## Calculated bulk modulus, maximum zone-centre phonon frequency without LO shift, shear modulus and density of crystals that contain titanium

The table lists the bulk modulus, maximum zone-centre phonon frequency without LO shift, shear modulus and density of 13 crystals that contain titanium, calculated with PET-OMAD-S in UPET.

```
crystal            bulk modulus (GPa)  max. phonon at Γ, no LO shift (cm⁻¹)  shear modulus (GPa)  density (g/cm³)
TiVGe4 (F222)                     127                                 330.7                92.13             7.25
Ti2NbRu3 (P4/mmm)                 217                                 338.0                86.65             9.36
Ti2Ta2NbSi5 (R3m)                 140                                 399.8                45.53             7.04
ZrTi2VSi4 (Pmmm)                  136                                 402.6                50.51             4.98
Ti3AlGe (Pm-3m)                    92                                 495.2                33.83             4.06
TiN (rock salt)                   283                                 533.1               166.29             5.54
TiNbN2 (R3m)                      216                                 558.3                46.66             5.64
Hf2TiNbN4 (R3m)                   262                                 568.5               143.12            10.81
TiMoN (Pmn2_1)                    241                                 600.5               120.60             7.45
Zr2Ti4NbN7 (R-3m)                 258                                 604.8               143.94             6.59
Ti4CN3 (P4/mmm)                   271                                 655.4               174.68             5.41
TiMoCN (R3m)                      286                                 696.4               161.52             7.20
Zr3Ti2VC6 (C2/m)                  242                                 697.6               163.76             6.16
```

Hf2TiNbN4 has the highest density in the table, 10.81 g/cm³. The lowest value, 4.06 g/cm³, belongs to Ti3AlGe. The values show no systematic dependence of the bulk modulus on the density. TiVGe4 and TiMoCN differ little in density, 7.25 g/cm³ compared with 7.20 g/cm³, but considerably in bulk modulus, 127 GPa compared with 286 GPa.